## Computed band gaps of crystals of space group P3m1 that contain oxygen

Calculated band gaps are given here for 8 crystals of space group P3m1 that contain oxygen. The method is PBE, and the program is SIESTA. The structures used here come from an earlier relaxation with LDA. The mean atomic mass is not a calculated result. It follows from the formula.

```
crystal  band gap (eV)  mean atomic mass (u)
CdNiO2            0.00                 50.78
HfMoCO            0.00                 75.61
GaCuO2            0.00                 41.32
GaAgO2            0.00                 52.40
MgZnO2            1.82                 30.42
ScInO3            2.38                 41.55
LuScO3            3.62                 53.58
LaScO3            3.64                 46.37
```

Across this table, knowing the mean atomic mass of a crystal says little about its band gap. The mean atomic mass hardly separates GaCuO2 (41.32 u) from ScInO3 (41.55 u). The band gap does, at 0.00 eV against 2.38 eV. Averaged over the 3 crystals that contain scandium, the band gap is 3.21 eV. Averaged over the others, it is 0.36 eV.